For 9 crystals with the fcc structure, the mean nearest-neighbour distance, elastic constant C12 and shear modulus were calculated with PBEsol in CP2K and are given in the table.

```
crystal  mean nearest-neighbour distance (Å)  C12 (GPa)  shear modulus (GPa)
Hf                                      3.14       88.3                 48.8
Re                                      2.74      295.4                191.8
Sc                                      3.23       45.4                 23.9
Mn                                      2.46      249.4                128.9
Zr                                      3.18       85.6                 30.2
Li                                      3.09       12.6                  5.7
Ir                                      2.71      258.6                253.2
Pb                                      3.55       40.7                 11.7
Rh                                      2.68      211.4                180.9
```

- Of all entries, Pb has the largest mean nearest-neighbour distance, at 3.55 Å, and Mn the smallest, at 2.46 Å.
- Crystals with a larger mean nearest-neighbour distance mostly have a lower shear modulus.
- Re and Mn do not fit. The mean nearest-neighbour distance is larger for Re (2.74 Å against 2.46 Å), while the shear modulus of Re is higher (191.8 GPa against 128.9 GPa).